# Crystals of space group P4/mmm and their volume per atom, formation energy and density of states near the Fermi level

We ran PBE calculations in VASP on 6 crystals of space group P4/mmm, and what you see in the table are the resulting volume per atom, formation energy and density of states near the Fermi level.

```
crystal   volume per atom (Å³)  formation energy (eV/atom)  DOS within 0.2 eV of the Fermi level (states/eV per atom)
Mn2FeCo                  11.37                       0.034                                                      0.980
HfWN2                    10.95                      −0.756                                                      0.541
Zn2GaNi3                 12.23                      −0.293                                                      0.519
CaHgSn2                  26.47                      −0.367                                                      0.519
BaPd2Bi2                 28.29                      −0.505                                                      0.510
Al2NiCu                  12.68                      −0.449                                                      0.238
```

Among these crystals, Mn2FeCo has the highest density of states near the Fermi level, 0.980 states/eV per atom, while Al2NiCu has the lowest, 0.238 states/eV per atom. If you sort by volume per atom, the density of states near the Fermi level mostly goes down, so a larger volume per atom tends to come with a lower density of states near the Fermi level. Against the trend, Mn2FeCo has a larger volume per atom than HfWN2, 11.37 Å³ against 10.95 Å³, and a density of states near the Fermi level that is higher, 0.980 states/eV per atom against 0.541 states/eV per atom.